**Computed density of states near the Fermi level and maximum atomic spin moment for point defects in crystals that contain platinum**

The table gives the density of states near the Fermi level and maximum atomic spin moment calculated for 7 point defects in crystals that contain platinum. The calculations were performed with SIESTA at the LDA level. All calculations were performed on geometries previously relaxed with r2SCAN.

| crystal | crystal structure | defect | DOS within 0.4 eV of the Fermi level (states/eV per atom) | max. spin moment of an atom (μB) |
|---|---|---|---|---|
| VPt3 | I4/mmm | Au-doped, cell of 32 atoms | 0.94 | 0.608 |
| Sc2MnPt9 | P4/mmm | Mn-on-Pt antisite (site 1 of 4), cell of 24 atoms | 0.70 | 3.685 |
| MnPt3 | Cu3Au type | Al-doped, cell of 32 atoms | 0.82 | 3.774 |
| Fe3Ni5Pt4 | Pmmm | 12.5% Zn | 0.99 | 3.051 |
| Al3NiPt | P3m1 | Mn-doped, cell of 30 atoms | 0.33 | 2.463 |
| CoNiPt2Si2 | R3m | 25% Zn | 0.73 | 0.243 |
| Ni3Pt | Cu3Au type | Au-doped, cell of 32 atoms | 1.59 | 0.627 |

The highest density of states near the Fermi level in the table is found for Au-doped Ni3Pt (1.59 states/eV per atom), and the lowest for Mn-doped Al3NiPt (0.33 states/eV per atom). Within this set, the density of states near the Fermi level and the maximum atomic spin moment appear to be unrelated.